For each of 17 tellurium-doped crystals, the table gives substitution energy and gap between filled and empty levels. Values are results of rev-vdW-DF2 calculations carried out with VASP 6.6.1.

| crystal | crystal structure | defect | substitution energy (eV) | gap between filled and empty levels (eV) |
|---|---|---|---|---|
| InBr | Cmcm | Te-doped, cell of 24 atoms | 1.89 | 0.00 |
| SbSI | Pnma | Te-doped, cell of 24 atoms | 1.75 | 0.04 |
| PbSe | Cmcm | Te-doped, cell of 24 atoms | 0.45 | 0.73 |
| SnS2 | CdI2 type | Te-doped, cell of 27 atoms | 0.90 | 0.90 |
| Sn2SeS3 | P3m1 | Te-doped, cell of 36 atoms | 0.82 | 0.55 |
| SnSe2 | CdI2 type | Te-doped, cell of 27 atoms | 0.47 | 0.22 |
| SbSeI | P2_1/c | Te-doped, cell of 36 atoms | 1.67 | 0.00 |
| InSe | P6_3/mmc | Te-doped, cell of 32 atoms | 2.18 | 0.12 |
| W3MoSe8 | P-6m2 | Te-doped, cell of 36 atoms | 0.85 | 0.79 |
| HfS2 | CdI2 type | Te-doped, cell of 27 atoms | 1.56 | 0.72 |
| Hf2Se3S | Pm | Te-doped, cell of 24 atoms | 0.88 | 0.28 |
| Ga3InSe4 | P3m1 | Te-doped, cell of 32 atoms | 0.51 | 0.39 |
| As5P | Aem2 | Te-doped, cell of 36 atoms | 0.27 | 0.00 |
| BiSI | Pnma | Te-doped, cell of 24 atoms | 1.87 | 0.15 |
| Ga3InS4 | P3m1 | Te-doped, cell of 32 atoms | 1.04 | 0.98 |
| GeS | Pnma | Te-doped, cell of 32 atoms | 0.97 | 1.06 |
| WMoSe3S | P3m1 | Te-doped, cell of 24 atoms | 0.75 | 0.68 |

In these data the substitution energy is not a useful indicator of the gap between filled and empty levels. The defects are neutral. Their energies refer to atoms exchanged with the pure elements.